A look at minimum direct gap, elastic constant C44, elastic constant C13 and Debye temperature in crystals that contain lithium

For 7 crystals that contain lithium, the minimum direct gap, elastic constant C44, elastic constant C13 and Debye temperature listed here come from calculations with r2SCAN, carried out in the unnamed code.

```
crystal	structure	minimum direct gap (eV)	C44 (GPa)	C13 (GPa)	elastic Debye temperature (K)
LiBiTe2	R-3m	1.47	16.65	18	181.36
Li2HgSiTe4	I-42m	1.17	12.60	22	164.94
LiAgO	I4/mmm	2.06	14.68	43	304.64
Li8SnO6	P6_3cm	3.02	56.56	44	602.02
Li8TiO6	P6_3cm	4.71	63.50	47	741.34
Li2ScInO4	I-4m2	4.10	85.24	80	574.15
Li2NbSbO6	R-3	3.92	126.64	110	691.18
```

In most cases, the crystals with the larger minimum direct gap are also the ones with the higher Debye temperature. Not every crystal follows suit. Although Li2ScInO4 exceeds Li8SnO6 in minimum direct gap, with 4.10 eV against 3.02 eV, its Debye temperature of 574.15 K is lower than that of Li8SnO6, which is 602.02 K. Of all the crystals listed, Li8TiO6 has the largest minimum direct gap, namely 4.71 eV, and Li2HgSiTe4 the smallest, namely 1.17 eV.